# Crystals of space group Cm, with effective electron mass and minimum direct gap

Listed: effective electron mass and minimum direct gap of 16 crystals of space group Cm, computed with r2SCAN+D3(BJ) in the unnamed plane-wave code. Relaxation of the structures was done earlier, with r2SCAN, a different method.

| crystal | electron mass (mₑ) | minimum direct gap (eV) |
|---|---|---|
| ScInO3 | 0.35 | 3.2 |
| YAl2InO6 | 0.35 | 3.5 |
| AlIn6As7 | 0.03 | 0.4 |
| YScO3 | 2.52 | 4.4 |
| ScAl2InO6 | 0.38 | 4.0 |
| Al2GaInO6 | 0.31 | 3.2 |
| La3LuO6 | 1.63 | 4.3 |
| Mg2Zn3CdO6 | 0.25 | 1.6 |
| Ga3In4AsP6 | 0.09 | 1.2 |
| AlGa3P2N2 | 0.17 | 0.8 |
| NbIn2SbO8 | 0.38 | 2.8 |
| AlIn3AsP3 | 0.10 | 1.4 |
| Mg3Al2SnO8 | 0.37 | 3.7 |
| Ga2In4As3P3 | 0.05 | 0.6 |
| Al2Cd3SnO8 | 0.27 | 1.5 |
| NbAl2SbO8 | 0.63 | 4.0 |

At 2.52 mₑ, the effective electron mass of YScO3 is the largest in the table. The smallest is that of AlIn6As7, at 0.03 mₑ. Where the minimum direct gap is larger, the effective electron mass is usually larger as well. Against this trend, the effective electron mass of YAl2InO6 (0.35 mₑ) is smaller than that of NbIn2SbO8 (0.38 mₑ), even though the minimum direct gap of YAl2InO6 (3.5 eV) is larger than that of NbIn2SbO8 (2.8 eV). The 3 crystals that contain scandium have a mean effective electron mass of 1.08 mₑ, the others a mean of 0.36 mₑ.